In the table that follows, 17 crystals of space group I-4m2 are listed together with their bulk modulus, Debye temperature and elastic constant C13, as calculated with r2SCAN in the unnamed code.

```
crystal     bulk modulus (GPa)  elastic Debye temperature (K)  C13 (GPa)
LiIn2BiSe2               33.58                         177.15       26.7
LiIn2BiS2                36.58                         193.38       30.5
Ga3BiAs2                 59.37                         272.27       41.5
In2CuSbSe2               53.10                         213.49       44.0
Hg5Se2S3                 54.96                         150.82       50.0
Ga3As2P                  77.29                         378.70       53.3
CdHg4S5                  58.94                         167.77       53.6
SrTaNiAs2                78.95                         228.84       54.2
Si2Ge3C                 101.32                         515.30       62.9
CaCoNiGe2                95.90                         396.15       67.8
TiGa2Ag                 109.79                         320.08       76.8
ZrHf2NbN4               283.32                         560.58      118.5
ZrHf2TaN4               292.80                         524.76      120.3
LaNbSiGeO8              189.78                         541.44      133.1
Zr2Mo2CN                176.13                         422.10      135.6
Ti2Mo2CN                195.42                         491.64      136.5
Ta2Mo2CN                283.56                         497.94      183.8
```

- As a rule, though not without exceptions, the crystals with the higher elastic constants C13 are also those with the higher bulk moduli.
- An exception is provided by Zr2Mo2CN and ZrHf2NbN4. The elastic constant C13 is higher for Zr2Mo2CN, at 135.6 GPa compared with 118.5 GPa, yet the bulk modulus of Zr2Mo2CN is lower, at 176.13 GPa compared with 283.32 GPa.
- A similar exception is presented by Ti2Mo2CN relative to ZrHf2TaN4. The elastic constant C13 of Ti2Mo2CN is higher (136.5 GPa against 120.3 GPa), while its bulk modulus is lower, with 195.42 GPa compared with 292.80 GPa.
- Of all entries, the bulk modulus of ZrHf2TaN4 is the highest, with 292.80 GPa. The bulk modulus of LiIn2BiSe2 is the lowest, with 33.58 GPa.
- When the 5 crystals that contain nitrogen are taken separately, their bulk moduli average 246.25 GPa. The other crystals average 79.13 GPa.